## Computed density, mean nearest-neighbour distance and longitudinal speed of sound for crystals of two elements

Below are 11 crystals of two elements with their density, mean nearest-neighbour distance and longitudinal speed of sound, calculated with r2SCAN+rVV10 using VASP.

```
crystal     structure  density (g/cm³)  mean nearest-neighbour distance (Å)  longitudinal speed of sound (km/s)
ScN         rock salt              4.3                               2.2498                              10.182
NbO             Pm-3m              7.3                               2.1048                               8.122
Si3Ge           P-4m2              3.2                               2.3670                               7.592
Si7Sn           I-42m              3.0                               2.3783                               7.483
SnO2             Pa-3              7.6                               2.0824                               7.254
CeO2         fluorite              7.2                               2.3478                               6.522
Si7Pb           I-42m              3.8                               2.3855                               6.462
InN          wurtzite              6.9                               2.1584                               5.605
WS2              Pa-3              8.1                               2.4156                               5.537
Mg2Sn    antifluorite              3.6                               2.9236                               5.123
SnS         NiAs type              5.1                               2.9129                               4.023
```

By longitudinal speed of sound, ScN comes out on top with 10.182 km/s and SnS at the bottom with 4.023 km/s. Where the longitudinal speed of sound is higher, the mean nearest-neighbour distance is usually smaller. Si7Sn and InN run the other way. The longitudinal speed of sound of Si7Sn, at 7.483 km/s, is higher than the 5.605 km/s of InN, yet the mean nearest-neighbour distance of Si7Sn is larger, at 2.3783 Å against 2.1584 Å.